This table collects MACE-MPA-0 results for the mean nearest-neighbour distance and elastic constant C11 of 10 crystals of space group R3m that contain tungsten. I performed the calculations with MACE.

| crystal | mean nearest-neighbour distance (Å) | C11 (GPa) |
|---|---|---|
| VWC2 | 1.9500 | 226.80 |
| HfVWC2 | 2.1394 | 418.12 |
| HfTiWC2 | 2.1644 | 404.08 |
| HfTa2WC4 | 2.2254 | 612.71 |
| TiWSiC | 2.2346 | 330.56 |
| ZrWSiC | 2.2868 | 237.06 |
| HfAlWC | 2.3225 | 298.78 |
| TiNbCo8W2 | 2.4636 | 349.27 |
| TaCo3CuW | 2.4925 | 356.26 |
| TaCuWMo3 | 2.6830 | 362.23 |

The mean nearest-neighbour distance ranges from 1.9500 Å for VWC2 to 2.6830 Å for TaCuWMo3. Within this table, the elastic constant C11 and the mean nearest-neighbour distance appear to be unrelated.